### Table of minimum direct gaps: crystals that contain silicon

The minimum direct gaps below were calculated for 9 crystals that contain silicon with WC, using PySCF 2.15.1. Structures were relaxed beforehand with r2SCAN. Mean atomic mass comes from the formula, not from the calculations.

| crystal | structure | minimum direct gap (eV) | mean atomic mass (u) |
|---|---|---|---|
| Si5GeN8 | Pm | 4.2 | 23 |
| Si3GeO8 | Cmmm | 3.9 | 24 |
| Si3SnO8 | Cmmm | 3.3 | 28 |
| HfSi5N8 | Pm | 2.9 | 31 |
| ScAuSi | half-Heusler | 1.6 | 90 |
| Si7Ge | P3m1 | 1.1 | 34 |
| SiGe | I2_12_12_1 | 0.6 | 50 |
| Si3Ge | Cmcm | 0.5 | 39 |
| SiSn | I2_12_12_1 | 0.2 | 73 |

The largest minimum direct gap belongs to Si5GeN8 (4.2 eV), the smallest to SiSn (0.2 eV). Crystals with a larger minimum direct gap mostly have a lower mean atomic mass. Compare ScAuSi with Si3Ge. With 1.6 eV, ScAuSi has the larger minimum direct gap (against 0.5 eV), yet its mean atomic mass of 90 u is higher than the 39 u of Si3Ge.